## Mean nearest-neighbour distance, formation energy and density calculated for crystals of space group Pmn2_1

The mean nearest-neighbour distance, formation energy and density shown here were obtained from PBE calculations in the unnamed code for 9 crystals of space group Pmn2_1. Unlike the other columns, the mean atomic mass did not come from the calculations, since it follows from the formula alone.

| crystal | mean nearest-neighbour distance (Å) | formation energy (eV/atom) | density (g/cm³) | mean atomic mass (u) |
|---|---|---|---|---|
| GaNi2As | 2.3664 | -0.3318 | 7.9 | 65.5 |
| Ni2SiAs | 2.3319 | -0.3506 | 6.9 | 55.1 |
| AlNi2As | 2.3692 | -0.4100 | 6.7 | 54.8 |
| GaCoAgO3 | 2.0173 | -0.8456 | 6.6 | 47.4 |
| SrTi2PbO6 | 2.1097 | -2.7074 | 6.6 | 48.7 |
| Sr4PdPb | 3.2497 | -0.4506 | 4.9 | 110.7 |
| CuInS2 | 2.3654 | -0.4398 | 4.6 | 60.6 |
| GaAlAs2 | 2.4813 | -0.4182 | 4.3 | 61.6 |
| ScCuS2 | 2.3444 | -1.1182 | 3.4 | 43.2 |

Sr4PdPb came out with the largest mean nearest-neighbour distance, 3.2497 Å, and GaCoAgO3 with the smallest mean nearest-neighbour distance, 2.0173 Å. Crystals with a larger mean nearest-neighbour distance tended to have a higher mean atomic mass as well. This did not hold for AlNi2As and CuInS2. The mean nearest-neighbour distance of AlNi2As was larger, 2.3692 Å against 2.3654 Å, yet its mean atomic mass was lower, 54.8 u against 60.6 u. ScCuS2 and SrTi2PbO6 likewise went against the tendency. In our results ScCuS2 showed the larger mean nearest-neighbour distance (2.3444 Å versus 2.1097 Å) together with a lower mean atomic mass (43.2 u versus 48.7 u).